## Calculated elastic constant C13 and lattice parameter a for crystals of space group P-6m2 that contain nitrogen

Below are 12 crystals of space group P-6m2 that contain nitrogen. For each, the table gives elastic constant C13 and lattice parameter a, calculated with SevenNet-l3i5 in SevenNet.

```
crystal      C13 (GPa)  a (Å)
Nb3CN2          187.12   3.00
Sc2Co2N3Cl3      34.80   3.48
ScZr4AlN2       104.00   3.25
Ti2Ta3NbN6      162.62   2.98
Ta2Nb2CN3       277.55   3.05
CdAgN            46.21   3.91
Hf2Ta3NbN6      201.63   3.04
Sc2CuSiN4       129.84   3.32
TaNb2CN2        208.91   2.99
Zr2Ta3NbN6      195.19   3.05
HfTiN2          153.72   3.05
TiPbN2          121.04   3.84
```

At the top of the range is Ta2Nb2CN3, with the highest elastic constant C13: 277.55 GPa. At the bottom is Sc2Co2N3Cl3, with 34.80 GPa. Lattice parameter a and elastic constant C13 tend to move in opposite directions. Where the lattice parameter a is larger, the elastic constant C13 is mostly lower.

Take Ta2Nb2CN3 and Ti2Ta3NbN6. Ta2Nb2CN3 has the larger lattice parameter a, 3.05 Å against 2.98 Å. But its elastic constant C13 is higher, 277.55 GPa against 162.62 GPa. Split the table in two. The 6 crystals that contain niobium average 205.50 GPa in elastic constant C13, the others 98.27 GPa. Here is a group series: Ti2Ta3NbN6 162.62 GPa, Zr2Ta3NbN6 195.19 GPa, Hf2Ta3NbN6 201.63 GPa. The elastic constant C13 increases from each crystal to the next. Whether each crystal can be made is a separate question. Calculations like these leave it open. Some of the crystals exist only on paper.